How crystals of three elements compare in band gaps

Calculations with revPBE+D3 in GPAW supply the band gaps of 11 crystals of three elements, which the following table sets side by side. We take the structures as relaxed with PBEsol and do not relax them again. The formula alone fixes the mean atomic mass, so this column is not a computed result.

| crystal | structure | mean atomic mass (u) | band gap (eV) |
|---|---|---|---|
| GaTlTe2 | R-3m | 132.33 | 0.0 |
| InCuSe2 | I-42d | 84.08 | 0.0 |
| Al2GaSb3 | Imm2 | 81.49 | 0.9 |
| Zn2PI | P3m1 | 72.16 | 0.9 |
| Ga6As5P | P3m1 | 68.66 | 0.8 |
| Ga5BAs6 | Pmm2 | 67.41 | 0.6 |
| Ga2AsP | Pmn2_1 | 61.34 | 1.2 |
| Ge2SnO6 | C2 | 40.00 | 2.8 |
| MgSnO3 | R3c | 38.20 | 2.4 |
| SnSiO4 | P2_1 | 35.13 | 2.6 |
| SiGeO4 | P2_1 | 27.45 | 4.4 |

- Split the table in two: 4 crystals contain oxygen and average a band gap of 3.0 eV, and the remaining ones average 0.6 eV.
- Where the band gap is larger, the mean atomic mass tends to be lower.
- With a band gap of 0.9 eV, Al2GaSb3 outranks Ga5BAs6 at 0.6 eV. Its mean atomic mass, however, comes out higher: 81.49 u for Al2GaSb3 against 67.41 u for Ga5BAs6.